### Screening of crystals that contain yttrium by formation energy, net spin moment per atom and volume per atom

Using VASP with PBE, we computed the formation energy, net spin moment per atom and volume per atom for a set of 10 crystals that contain yttrium, listed in the table that follows. One column, the mean atomic mass, is simply worked out from the formula rather than calculated.

\begin{tabular}{lrrrr}
\hline
crystal & formation energy (eV/atom) & mean atomic mass (u) & net moment per atom (μB) & volume per atom (Å³) \\
\hline
YZnFe2P3 (Cmcm) & -0.52 & 51 & 0.000 & 17.4 \\
Y2Ni3Si2Ge3 (Ibam) & -0.69 & 63 & 0.000 & 16.0 \\
YGa2Co3 (P6/mmm) & -0.37 & 68 & 0.175 & 14.9 \\
Y5Fe4Rh11B4 (P4/mmm) & -0.53 & 77 & 0.296 & 14.7 \\
Y3VCo8 (R3m) & -0.15 & 66 & 0.507 & 14.6 \\
Y2CoC4 (Ibam) & -0.29 & 41 & 0.056 & 13.0 \\
Y2Fe2Co15 (R-3m) & -0.11 & 62 & 1.410 & 12.7 \\
YMn8Fe4 (I4/mmm) & 0.01 & 58 & 0.300 & 12.5 \\
Y2Fe3Co4B3 (P6/mmm) & -0.33 & 51 & 0.580 & 11.8 \\
YVB3C (Pbam) & -0.56 & 31 & 0.000 & 9.6 \\
\hline
\end{tabular}

- Sorting the table by net spin moment per atom shows that the formation energy mostly increases along with it, in the sense that a larger net spin moment per atom tends to go with a higher formation energy.
- Compare Y5Fe4Rh11B4 with Y2CoC4: the net spin moment per atom is larger for Y5Fe4Rh11B4 (0.296 μB against 0.056 μB), while the formation energy is lower (-0.53 eV/atom against -0.29 eV/atom).
- Close in net spin moment per atom (0.296 μB and 0.300 μB), Y5Fe4Rh11B4 and YMn8Fe4 still end up well apart in formation energy (-0.53 eV/atom and 0.01 eV/atom).
- The 5 crystals that contain cobalt have a mean net spin moment per atom of 0.546 μB, compared with 0.119 μB for the rest.

Measured volumes are usually slightly smaller than those from PBE, so measured densities tend to be slightly higher.